For 17 point defects in crystals that contain tin, the defect formation energy and maximum gap near the Fermi level were calculated with VASP at the r2SCAN level and are given in the table.

| crystal | crystal structure | defect | defect formation energy (eV) | max. gap near the Fermi level (eV) |
|---|---|---|---|---|
| SiGeSnN4 | Pm | Si-on-Ge antisite (site 2 of 2), cell of 28 atoms | -2.50 | 2.23 |
| SiGeSn2O8 | C2/m | Ge-on-Sn antisite, cell of 36 atoms | 0.02 | 2.08 |
| Cs2SnI4BrCl | I4mm | Cl interstitial, cell of 37 atoms | 0.85 | 0.90 |
| SnSiO4 | P2_1 | O interstitial, cell of 25 atoms | 1.52 | 2.89 |
| BeSnAsP | Cc | P vacancy, cell of 31 atoms | 2.14 | 0.53 |
| MgSn2Se2S | P-3m1 | Mg vacancy, cell of 23 atoms | 2.21 | 0.35 |
| Ge3SnSe3S | R3m | Se vacancy (site 2 of 3), cell of 31 atoms | 2.39 | 0.38 |
| SnPS3 | Pc | Sn vacancy (9-fold site), cell of 39 atoms | 2.41 | 1.38 |
| SnPb5Se2S4 | Cmmm | S-on-Pb antisite (site 3 of 3), cell of 24 atoms | 3.08 | 0.22 |
| Cs2SnI5Br | I4mm | I-on-Sn antisite, cell of 36 atoms | 3.65 | 0.77 |
| Si3GeSn2N8 | Pm | Sn interstitial, cell of 29 atoms | 3.71 | 1.18 |
| Si3Sn9O16 | C222 | O vacancy (site 5 of 6), cell of 27 atoms | 3.85 | 1.15 |
| Si5SnC6 | C2 | C-on-Si antisite (site 1 of 3), cell of 36 atoms | 4.37 | 1.72 |
| Si7SnC8 | Cm | C vacancy (site 5 of 8), cell of 31 atoms | 4.84 | 0.38 |
| Si5SnN8 | R-3m | N vacancy (next to 4 Si), cell of 27 atoms | 5.13 | 0.32 |
| Rb2SnBr3Cl3 | Fmm2 | Sn vacancy, cell of 35 atoms | 5.88 | 1.40 |
| Ba2ZrSnO6 | P4/mmm | Ba vacancy, cell of 29 atoms | 9.87 | 3.83 |

The values show no clear connection between maximum gap near the Fermi level and defect formation energy. Separating the 4 crystals that contain oxygen from the others gives mean maximum gaps near the Fermi level of 2.49 eV and 0.90 eV, respectively. Only neutral defects are considered, with energies given for exchange of atoms with the pure elements.